Calculated formation energy, band gap and maximum zone-centre phonon frequency without LO shift of crystals that contain scandium

We calculate the formation energy, band gap and maximum zone-centre phonon frequency without LO shift of 7 crystals that contain scandium with PBEsol, using VASP 6.6.1, and collect the results in the table below. Only the mean atomic mass derives from the formula itself, not from the calculations.

| crystal | structure | mean atomic mass (u) | formation energy (eV/atom) | band gap (eV) | max. phonon at Γ, no LO shift (cm⁻¹) |
|---|---|---|---|---|---|
| ScTlTe2 | P4/mmm | 126 | -0.4451 | 0.00 | 105 |
| ScPb2BiO6 | Fm-3m | 76 | -1.6633 | 1.94 | 754 |
| Lu2ScInN4 | I-4m2 | 71 | -1.4210 | 0.54 | 499 |
| ScBSe3 | I-4m2 | 59 | -0.6796 | 0.00 | 599 |
| Sc4O | Pm-3m | 39 | -1.1734 | 0.00 | 344 |
| Sc5GaN6 | P4/mmm | 32 | -1.7439 | 0.00 | 683 |
| ScVN2 | R-3m | 31 | -1.6617 | 0.00 | 651 |

ScPb2BiO6 has the highest maximum zone-centre phonon frequency without LO shift in the table (754 cm⁻¹), and ScTlTe2 has the lowest maximum zone-centre phonon frequency without LO shift (105 cm⁻¹). A higher maximum zone-centre phonon frequency without LO shift largely goes together with a lower formation energy, though not for every pair of crystals. ScPb2BiO6 departs from this trend: its maximum zone-centre phonon frequency without LO shift is higher than that of Sc5GaN6 (754 cm⁻¹ against 683 cm⁻¹), yet its formation energy is higher (-1.6633 eV/atom against -1.7439 eV/atom).